For 14 crystals that contain aluminium, the minimum optical phonon frequency, shear modulus, volume per atom and maximum zone-centre phonon frequency without LO shift were calculated with PBEsol, using the unnamed code, and are collected in the table.

| crystal | structure | min. optical phonon at Γ (cm⁻¹) | shear modulus (GPa) | volume per atom (Å³) | max. phonon at Γ, no LO shift (cm⁻¹) |
|---|---|---|---|---|---|
| Al3CoNiRh | P4mm | 136.7 | 95.26 | 12.1 | 396.9 |
| InAlN2 | P4/mmm | -110.9 | 136.71 | 10.7 | 626.6 |
| YAl4N5 | I4/mmm | -159.5 | 155.62 | 9.9 | 831.4 |
| Sc3Al2N5 | Immm | 142.3 | 161.84 | 10.1 | 704.8 |
| AlCd2AgSe4 | I-42m | 33.0 | 16.83 | 26.0 | 341.1 |
| Al3PtRu2 | P4/mmm | 89.0 | 104.72 | 13.5 | 356.9 |
| Al3CuRu2 | P4/mmm | 118.1 | 102.93 | 13.1 | 377.2 |
| Al2In4P3N3 | Cm | 57.7 | 42.56 | 18.0 | 519.5 |
| AlW7 | Cmmm | -59.3 | 133.79 | 15.6 | 351.7 |
| Al2WMo5 | P-4m2 | 142.5 | 134.35 | 14.9 | 354.9 |
| Al4Ni3Ru | P4/mmm | 156.1 | 97.18 | 12.1 | 423.2 |
| TiNb2Al | P4/mmm | 148.5 | 41.16 | 16.6 | 306.6 |
| Al2GaCo3 | P4/mmm | 152.6 | 109.07 | 11.3 | 399.7 |
| Ti4Al3CoCu8 | P4/mmm | 50.1 | 57.07 | 13.1 | 285.0 |

The minimum optical phonon frequency ranges from -159.5 cm⁻¹ for YAl4N5 to 156.1 cm⁻¹ for Al4Ni3Ru. In these data, the minimum optical phonon frequency gives no clear indication of the shear modulus. Among the listed crystals, 4 contain nitrogen. Their mean minimum optical phonon frequency is -17.6 cm⁻¹, compared with 96.7 cm⁻¹ for the rest.

The structure is not stable in this form wherever an imaginary phonon frequency is found. In the table, these frequencies are given as negative numbers. It is not shown by these calculations whether all of the crystals can be made. Some are known only on paper.